The table lists mean nearest-neighbour distance, density and band gap for 7 crystals that contain barium. All values were calculated with PBEsol in VASP.

```json
[
  {"crystal": "BaNb2O6 (P4/mmm)", "mean nearest-neighbour distance (Å)": 2.061, "density (g/cm³)": 5.5, "band gap (eV)": 1.56},
  {"crystal": "BaSr3Sn4O12 (Pmm2)", "mean nearest-neighbour distance (Å)": 2.157, "density (g/cm³)": 6.5, "band gap (eV)": 1.62},
  {"crystal": "BaCaZrSnO6 (F-43m)", "mean nearest-neighbour distance (Å)": 2.223, "density (g/cm³)": 5.8, "band gap (eV)": 3.93},
  {"crystal": "BaFe2BiP (I4mm)", "mean nearest-neighbour distance (Å)": 2.477, "density (g/cm³)": 7.8, "band gap (eV)": 0.00},
  {"crystal": "BaFe4Sb12 (Im-3)", "mean nearest-neighbour distance (Å)": 2.586, "density (g/cm³)": 8.0, "band gap (eV)": 0.00},
  {"crystal": "BaMg2Sb2 (I4/mmm)", "mean nearest-neighbour distance (Å)": 3.043, "density (g/cm³)": 4.8, "band gap (eV)": 0.19},
  {"crystal": "BaSb2 (P2_1/m)", "mean nearest-neighbour distance (Å)": 3.114, "density (g/cm³)": 6.2, "band gap (eV)": 0.00}
]
```

In most cases, the crystal with the larger mean nearest-neighbour distance has the smaller band gap. An exception: BaCaZrSnO6 has a larger mean nearest-neighbour distance than BaNb2O6 (2.223 Å against 2.061 Å), yet its band gap of 3.93 eV is larger than the 1.56 eV of BaNb2O6. The 3 crystals that contain oxygen have a mean band gap of 2.37 eV. The others have a mean of 0.05 eV.